**Computed values: maximum atomic spin moment and gap between filled and empty levels of point defects in crystals that contain silicon**

Here we look at 11 point defects in crystals that contain silicon. For each one, the table gives the maximum atomic spin moment and gap between filled and empty levels as calculated with PW91 using SIESTA. For the geometry, the structures were taken as relaxed earlier with PBEsol.

| crystal | crystal structure | defect | max. spin moment of an atom (μB) | gap between filled and empty levels (eV) |
|---|---|---|---|---|
| ZrHfSi2O8 | I-4 | Cl-doped, cell of 24 atoms | 0.54 | 0.067 |
| Ge2SiN4 | Cc | Ge vacancy (site 1 of 2), cell of 27 atoms | 0.65 | 0.000 |
| Si3Ge3N8 | Pm | 12.5% O | 0.45 | 0.182 |
| Si2GeSnO8 | Cmmm | Bi-doped, cell of 48 atoms | 0.18 | 0.000 |
| SiO2 | Ima2 | 4.17% N | 0.70 | 0.920 |
| SiGe2Sn3N8 | Pm | 6.25% C | 0.56 | 0.349 |
| Si5GeN8 | Pm | Si vacancy (site 4 of 5), cell of 27 atoms | 0.84 | 0.000 |
| TiSi3O8 | Immm | P-doped, cell of 36 atoms | 0.68 | 0.168 |
| SiSn | zinc blende | Sn vacancy, cell of 31 atoms | 0.00 | 0.000 |
| Si2GeN4 | Cc | C-doped, cell of 28 atoms | 0.50 | 0.912 |
| Si3N4 | P31c | close pair of C dopants, cell of 28 atoms | 0.66 | 0.725 |

Looking down the column, the Si vacancy in Si5GeN8 has the largest maximum atomic spin moment in the table (0.84 μB), while the Sn vacancy in SiSn has the smallest (0.00 μB). It is worth checking whether maximum atomic spin moment and gap between filled and empty levels are related. For these crystals, no clear link can be seen. Compare the Ge vacancy in Ge2SiN4 and Si3N4 (close pair of C dopants): their maximum atomic spin moment is nearly the same (0.65 μB and 0.66 μB), but their gap between filled and empty levels differs clearly (0.000 eV and 0.725 eV). Of the crystals listed, 3 contain tin. Their mean maximum atomic spin moment is 0.25 μB, while the others have a mean of 0.63 μB.